Table of mean nearest-neighbour distance, electron affinity and minimum direct gap: films with (11-20) faces

For 7 films with (11-20) faces, the mean nearest-neighbour distance, electron affinity and minimum direct gap below were computed with PBE using VASP 6.6.1.

| crystal | crystal structure | film | mean nearest-neighbour distance (Å) | electron affinity (eV) | minimum direct gap (eV) |
|---|---|---|---|---|---|
| YAlO3(11-20) | R-3c | 5.3 Å | 1.93 | 2.3 | 3.9 |
| Zn3Cd2S5(11-20) | R3m | 4.0 Å | 2.33 | 3.6 | 2.5 |
| AlP(11-20) | wurtzite | 11.7 Å | 2.35 | 3.9 | 1.9 |
| AlB2P3(11-20) | P3m1 | 3.4 Å | 1.94 | 4.1 | 1.5 |
| Al3GaPN3(11-20) | P3m1 | 8.2 Å | 1.93 | 3.5 | 1.0 |
| HgZnTe2(11-20) | R3m | 9.1 Å | 2.69 | 4.1 | 1.0 |
| CdSiN2(11-20) | R3m | 7.9 Å | 1.83 | 4.6 | 0.5 |

At the extremes of mean nearest-neighbour distance stand HgZnTe2(11-20) with 2.69 Å and CdSiN2(11-20) with 1.83 Å. Sorting by minimum direct gap gives no clear order in mean nearest-neighbour distance.